# Calculated mean nearest-neighbour distance, lattice parameter c and density of crystals of the WC type

The following table summarises mean nearest-neighbour distance, lattice parameter c and density for 9 crystals of the WC type. The values were computed in SevenNet at the SevenNet-0 level.

| crystal | mean nearest-neighbour distance (Å) | c (Å) | density (g/cm³) |
|---|---|---|---|
| FeNi | 2.51 | 4.10 | 8.5 |
| IrRu | 2.70 | 4.36 | 17.1 |
| AlAg | 2.79 | 4.38 | 6.6 |
| NbP | 2.55 | 3.33 | 6.3 |
| FePd | 2.66 | 4.27 | 9.6 |
| NbNi | 2.75 | 4.50 | 8.6 |
| VN | 2.06 | 2.65 | 6.2 |
| TiAl | 2.85 | 4.76 | 3.7 |
| CrN | 2.02 | 2.60 | 6.8 |

For TiAl, a lattice parameter c of 4.76 Å is obtained, the largest in the table. The smallest, 2.60 Å, is obtained for CrN. The mean nearest-neighbour distance and the lattice parameter c tend to rise together, with a larger mean nearest-neighbour distance usually accompanied by a larger lattice parameter c. One departure from this is found for AlAg compared with NbNi. The mean nearest-neighbour distance is larger for AlAg (2.79 Å against 2.75 Å), but the lattice parameter c is smaller (4.38 Å against 4.50 Å).